## Lattice parameter a and formation energy of crystals of space group P4/mmm that contain sulfur

Using LDA in CP2K, we calculated the lattice parameter a and formation energy of 12 crystals of space group P4/mmm that contain sulfur, and the results are listed below.

```
crystal      a (Å)  formation energy (eV/atom)
Zn3InSe3S   5.3409                     −0.4749
SnPb3Te3S   4.3874                     −0.3587
LaSc2S4I    4.7428                     −1.9559
Pb2SeS      4.1810                     −0.5546
SnPb3S4     4.0781                     −0.5771
CdSnS2      3.9141                     −0.5283
Ge2SeS      3.8271                     −0.2632
Cd2SeS      3.8823                     −0.5075
Zn2In2Se3S  5.4425                     −0.4640
GeSnS2      3.8965                     −0.3706
NaBiS2      4.0133                     −0.7373
Ge3SnTe2S2  4.0736                     −0.0888
```

There is no obvious link between lattice parameter a and formation energy among these crystals. At the top end of the lattice parameter a range sits Zn2In2Se3S with 5.4425 Å, and at the bottom end sits Ge2SeS with 3.8271 Å. Splitting the table, the 3 entries that contain germanium come out at a mean lattice parameter a of 3.9324 Å, compared with 4.4425 Å for the remainder.